Crystals of space group R3m and their minimum direct gap and effective hole mass

For this table we took 12 crystals of space group R3m and ran r2SCAN+rVV10 calculations in VASP 6.6.1 to get their minimum direct gap and effective hole mass. Before any of this, the crystal structures had been relaxed with r2SCAN. Unlike the other columns, the mean atomic mass needed no calculation, since the formula fixed it.

| crystal | minimum direct gap (eV) | mean atomic mass (u) | hole mass (mₑ) |
|---|---|---|---|
| Zn4PbTe4Se | 1.0 | 106 | 0.340 |
| Ga7As6P | 1.1 | 69 | 0.142 |
| AlGa2In2P5 | 1.2 | 55 | 0.280 |
| Ga3In2P5 | 1.2 | 59 | 0.250 |
| Zn3Cd2SeS4 | 1.7 | 63 | 0.363 |
| MgZnSe2 | 2.2 | 62 | 0.372 |
| Al7As6P | 2.5 | 48 | 0.292 |
| Al2Ga3N5 | 2.8 | 33 | 0.573 |
| TiSnPb2O6 | 3.1 | 68 | 0.766 |
| ZrTiPb2O6 | 3.1 | 65 | 0.655 |
| AlB4N5 | 4.6 | 14 | 0.929 |
| CsLuBr2Cl2 | 4.9 | 90 | 1.887 |

CsLuBr2Cl2 stood out with the largest minimum direct gap of the set, 4.9 eV, and Zn4PbTe4Se with the smallest minimum direct gap, 1.0 eV. We saw effective hole mass follow minimum direct gap in the main, so that a larger minimum direct gap usually went with a larger effective hole mass. Take Ga3In2P5 and Zn4PbTe4Se. Ga3In2P5 had a larger minimum direct gap (1.2 eV vs. 1.0 eV) but a smaller effective hole mass (0.250 mₑ vs. 0.340 mₑ), which went against the trend. Likewise, when we put Al7As6P next to Zn3Cd2SeS4, Al7As6P had the larger minimum direct gap at 2.5 eV compared with 1.7 eV, but for effective hole mass it was the other way round from what the trend suggested, with 0.292 mₑ for Al7As6P being smaller than 0.363 mₑ for Zn3Cd2SeS4. Among the 4 crystals that contain phosphorus, the average minimum direct gap was 1.5 eV, against 2.9 eV among all the others.